For 14 films that contain niobium, the work function and density of states near the Fermi level were calculated in SIESTA 5.4.2 with LDA, and the table collects the results. Before these calculations, the crystal structures were relaxed with r2SCAN.

```
crystal         crystal structure    film  work function (eV)  DOS within 0.2 eV of the Fermi level (states/eV per atom)
NbWO4(100)                   Cmmm   7.0 Å                5.44                                                        0.8
TiNbSi4(001)                 C2/m  21.5 Å                4.46                                                        0.4
Nb2PtRu(110)               P4/mmm   8.1 Å                4.40                                                        1.0
NbAlCo2(110)               P4/mmm   5.9 Å                4.27                                                        0.8
NbSi2(11-20)               P6_422   8.7 Å                4.23                                                        0.4
HfNbO4(100)               P-42_1m   7.2 Å                4.23                                                        0.4
NbAlNi2(110)              Heusler   8.4 Å                4.20                                                        0.8
TiNbAl2Ru(110)               I4mm   6.5 Å                4.15                                                        0.6
Nb6C5N(10-10)               P-31m  13.8 Å                3.99                                                        0.5
TiTaNb2C4(110)               P4mm  11.1 Å                3.92                                                        0.4
TiNbB2(010)                  Amm2   8.2 Å                3.69                                                        0.7
Nb2CrCN2(010)                Imm2   4.3 Å                3.67                                                        0.6
Nb2W(001)                  I4/mmm  14.6 Å                3.45                                                        1.1
TiNbN2(001)              I4_1/amd   8.6 Å                3.24                                                        0.5
```

At the top of the range in work function stood NbWO4(100) with 5.44 eV, and at the bottom TiNbN2(001) with 3.24 eV. We saw no clear link between the work function and the density of states near the Fermi level of these crystals. Taken as a group, the 3 crystals that contain nitrogen averaged 3.63 eV in work function, the remaining ones 4.22 eV. Although NbAlCo2(110) and HfNbO4(100) were nearly equal in work function (4.27 eV, 4.23 eV), the density of states near the Fermi level was 0.8 states/eV per atom for NbAlCo2(110) and 0.4 states/eV per atom for HfNbO4(100).